This table lists the densities of 8 crystals that contain beryllium, calculated with PBE in VASP. Mean atomic masses are derived from the formulas and do not depend on the calculations.

```
crystal    structure  mean atomic mass (u)  density (g/cm³)
Be6S           Fm-3m                    12             1.52
Mg2BeS3         Cmmm                    26             2.39
CsBe3     Cu3Au type                    40             2.67
BeCd3S4        P-43m                    59             4.33
Be3Te2Se         R3m                    60             4.33
BeTe            Pbca                    68             4.74
BeSn3     Cu3Au type                    91             6.45
TaBe       CsCl type                    95            11.75
```

Within the table, the density is highest for TaBe, at 11.75 g/cm³, and lowest for Be6S, at 1.52 g/cm³. A higher mean atomic mass goes, for most of the crystals, with a higher density.

To convert from atomic quantities, divide the mean atomic mass in u by the volume per atom in Å³ and multiply by 1.6605. The result is the density in g/cm³. Averaged over the 3 crystals that contain sulfur, the density is 2.75 g/cm³, while the remaining crystals average 5.99 g/cm³.